We calculate the minimum direct gaps of 13 crystals of space group I-4m2 with LDA, using CP2K, and collect the results in the table below. A relaxation with r2SCAN provides the crystal structures for these calculations. Unlike the other values, the mean atomic mass follows directly from the formula.

| crystal | mean atomic mass (u) | minimum direct gap (eV) |
|---|---|---|
| Zn2CdSeS2 | 64.38 | 1.038 |
| TiGeO4 | 30.75 | 2.484 |
| Ga3B2N5 | 30.08 | 2.974 |
| Mg5Se2S3 | 37.56 | 2.525 |
| MgZn4O5 | 36.58 | 0.961 |
| ScAlIn2N4 | 44.70 | 1.022 |
| YScIn2N4 | 52.44 | 1.201 |
| Y2VPO8 | 32.31 | 2.866 |
| Al2Ga3N5 | 33.32 | 2.592 |
| Cd5Se2S3 | 81.62 | 0.493 |
| Zn5Se2S3 | 58.10 | 1.418 |
| ZnCd2Se2S | 80.03 | 0.560 |
| AlGa2In2P5 | 55.09 | 1.111 |

Crystals with a higher mean atomic mass mostly have a smaller minimum direct gap. The tendency does not hold for Zn5Se2S3 and MgZn4O5. With 58.10 u against 36.58 u, Zn5Se2S3 has the higher mean atomic mass, yet its minimum direct gap (1.418 eV) is larger than that of MgZn4O5 (0.961 eV).